Using MACE with MACE-MPA-0+D3(BJ), we computed shear modulus, formation energy and elastic constant C44 for 13 crystals that contain zinc. The values follow.

```
crystal       structure  shear modulus (GPa)  formation energy (eV/atom)  C44 (GPa)
ZnHgS2              R3m                 20.4                     -0.5034         17
Zn3Cd3Se5S         P3m1                 16.9                     -0.6367         12
ZnSiN2              R3m                 89.3                     -0.6362         69
Zn3CdSe4          P-43m                 21.1                     -0.6509         31
Zn2Cd2Te3Se         R3m                 14.7                     -0.3802         12
Sc2ZnSnO6         P-6m2                 29.4                     -2.5544         61
HfZnCdGeO6           R3                 89.0                     -2.2096         85
Zn3CdTe4          P-43m                 17.0                     -0.3667         26
Zn3CdS4           P-43m                 24.8                     -0.8096         39
MgZnSn2O6            R3                 63.9                     -2.0526         52
Zn2AlGaIn2O8        R3m                 56.5                     -2.0432         56
La2ZnSiO6        P4/mmm                 93.3                     -2.9865         77
MgZn3CdO5           R3m                 34.6                     -1.7121         28
```

A higher shear modulus mostly goes with a higher elastic constant C44. One case against the tendency is MgZnSn2O6 versus Sc2ZnSnO6: shear modulus 63.9 GPa against 29.4 GPa, but elastic constant C44 52 GPa against 61 GPa, so the elastic constant C44 of MgZnSn2O6 is lower.